The following table gives Fermi velocities for 6 crystals of space group R3m. The values were obtained from PBE+D3(BJ) calculations performed with Quantum ESPRESSO. All calculations start from geometries previously relaxed with PBE. Unlike the other columns, the mean atomic mass is determined by the formula alone.

\begin{tabular}{lrr}
\hline
crystal & mean Fermi velocity (×10⁵ m/s) & mean atomic mass (u) \\
\hline
CuBiTe2 & 3.3 & 132 \\
CuSbTe2 & 3.6 & 110 \\
CuBiSe2 & 3.2 & 108 \\
MgGeBiP & 7.5 & 84 \\
CaSiGe & 4.3 & 47 \\
Si3C & 6.4 & 24 \\
\hline
\end{tabular}

Among the crystals listed, MgGeBiP has the highest Fermi velocity (7.5 ×10⁵ m/s) and CuBiSe2 the lowest (3.2 ×10⁵ m/s). A higher Fermi velocity is, for the most part, accompanied by a lower mean atomic mass.

The tendency does not hold for CuBiTe2 and CuBiSe2. Although CuBiTe2 has a higher Fermi velocity (3.3 ×10⁵ m/s, against 3.2 ×10⁵ m/s for CuBiSe2), its mean atomic mass of 132 u is higher than the 108 u of CuBiSe2. For the 3 crystals that contain copper, the Fermi velocity averages 3.4 ×10⁵ m/s. The remaining crystals average 6.1 ×10⁵ m/s.